Calculated surface energy, mean nearest-neighbour distance and work function of films with (10-11) faces

Each of the 13 films with (10-11) faces below appears with its surface energy, mean nearest-neighbour distance and work function, computed with PBEsol in the unnamed plane-wave code.

| crystal | crystal structure | film | surface energy (J/m²) | mean nearest-neighbour distance (Å) | work function (eV) |
|---|---|---|---|---|---|
| Sn4As3(10-11) | R-3m | 7.0 Å | 0.58 | 2.74 | 4.4 |
| SnSb2Te2S2(10-11) | R-3m | 10.6 Å | 0.27 | 2.70 | 4.4 |
| NbB2(10-11) | P6/mmm | 12.5 Å | 2.15 | 1.97 | 4.4 |
| Ag(10-11) | P6_3/mmc | 9.0 Å | 1.10 | 2.82 | 4.5 |
| Te(10-11) | P3_121 | 16.0 Å | 0.29 | 2.90 | 4.5 |
| TiB2(10-11) | P6/mmm | 8.1 Å | 3.48 | 1.91 | 4.6 |
| Co2Ni2Cu(10-11) | R-3m | 6.4 Å | 2.68 | 2.37 | 4.7 |
| GeSb2Te4(10-11) | R-3m | 11.3 Å | 0.37 | 2.85 | 4.8 |
| AlAu4(10-11) | R-3m | 10.3 Å | 1.02 | 2.65 | 4.9 |
| Pd4Mo(10-11) | R-3m | 7.1 Å | 2.18 | 2.66 | 4.9 |
| Ni4Pd(10-11) | R-3m | 4.4 Å | 2.37 | 2.36 | 5.0 |
| ZrCo6Si6(10-11) | P6/mmm | 7.3 Å | 2.32 | 2.32 | 5.0 |
| AgAu4(10-11) | R-3m | 9.9 Å | 1.18 | 2.81 | 5.1 |

- The mean nearest-neighbour distance ranges from 1.91 Å for TiB2(10-11) to 2.90 Å for Te(10-11).
- Where the mean nearest-neighbour distance is larger, the surface energy is in most cases lower.
- One case against the tendency: Ag(10-11), with a larger mean nearest-neighbour distance than SnSb2Te2S2(10-11) (2.82 Å against 2.70 Å), has a surface energy of 1.10 J/m², which is higher than the 0.27 J/m² of SnSb2Te2S2(10-11).